**Fermi velocity, volume per atom and density of states near the Fermi level across a set of crystals that contain cadmium**

We calculated the Fermi velocity, volume per atom and density of states near the Fermi level of 7 crystals that contain cadmium with PBEsol, running the calculations in VASP. The table gathers the results.

| crystal | structure | mean Fermi velocity (×10⁵ m/s) | volume per atom (Å³) | DOS within 0.2 eV of the Fermi level (states/eV per atom) |
|---|---|---|---|---|
| MgCdAg2 | Heusler | 13.8 | 17.858 | 0.3 |
| BaCdCuPd | F-43m | 6.3 | 22.256 | 0.4 |
| Cd2AuSn | F-43m | 11.3 | 21.383 | 0.5 |
| Ca2CdSb | Amm2 | 4.8 | 28.867 | 0.3 |
| HgCdTe2 | R-3m | 6.6 | 27.151 | 0.5 |
| Na3Cd | Fm-3m | 8.3 | 28.398 | 0.4 |
| MgZnCd2 | Heusler | 14.2 | 19.060 | 0.3 |

- The largest volume per atom belongs to Ca2CdSb (28.867 Å³), the smallest to MgCdAg2 (17.858 Å³).
- In this table, volume per atom and Fermi velocity tend to pull against each other, with a larger volume per atom in most cases pairing with a lower Fermi velocity.
- Not every pair follows this rule. Na3Cd has a larger volume per atom than BaCdCuPd (28.398 Å³ against 22.256 Å³), yet its Fermi velocity is higher: 8.3 ×10⁵ m/s against 6.3 ×10⁵ m/s.